We look at 13 nitrogen-doped crystals. The table gives their gap between filled and empty levels and maximum atomic spin moment. The values were calculated in VASP with PBE.

| crystal | crystal structure | defect | gap between filled and empty levels (eV) | max. spin moment of an atom (μB) |
|---|---|---|---|---|
| TaNbO5 | P2_1/m | N-doped, cell of 28 atoms | 0.995 | 0.48 |
| SiSn3O8 | R-3 | N-doped, cell of 24 atoms | 0.930 | 0.53 |
| Si3GeO8 | P2/m | N-doped, cell of 48 atoms | 0.914 | 0.54 |
| SiO2 | I-42d | N-doped, cell of 24 atoms | 0.825 | 0.55 |
| NbAlO4 | C2/m | N-doped, cell of 48 atoms | 0.791 | 0.49 |
| Sc2O3 | C2/m | N-doped, cell of 30 atoms | 0.675 | 0.47 |
| Na2CuAgO4 | P-1 | N-doped, cell of 24 atoms | 0.599 | 0.56 |
| Y2O3 | C2/m | N-doped, cell of 30 atoms | 0.295 | 0.48 |
| WO3 | ReO3 type | N-doped, cell of 32 atoms | 0.000 | 0.43 |
| CaCd5O6 | C2/m | N-doped, cell of 24 atoms | 0.000 | 0.38 |
| Si | diamond | N-doped, cell of 32 atoms | 0.000 | 0.05 |
| Mg3Zn2O5 | R-3m | N-doped, cell of 40 atoms | 0.000 | 0.38 |
| Sr3Ti2SnO9 | P4/mmm | N-doped, cell of 30 atoms | 0.000 | 0.43 |

As a rule, the maximum atomic spin moment is larger in the crystals whose gap between filled and empty levels is larger. The rule is not strict. The trend has exceptions. One is N-doped TaNbO5. Its gap between filled and empty levels is 0.995 eV, above the 0.599 eV of N-doped Na2CuAgO4. But its maximum atomic spin moment, 0.48 μB, is smaller than the 0.56 μB of N-doped Na2CuAgO4.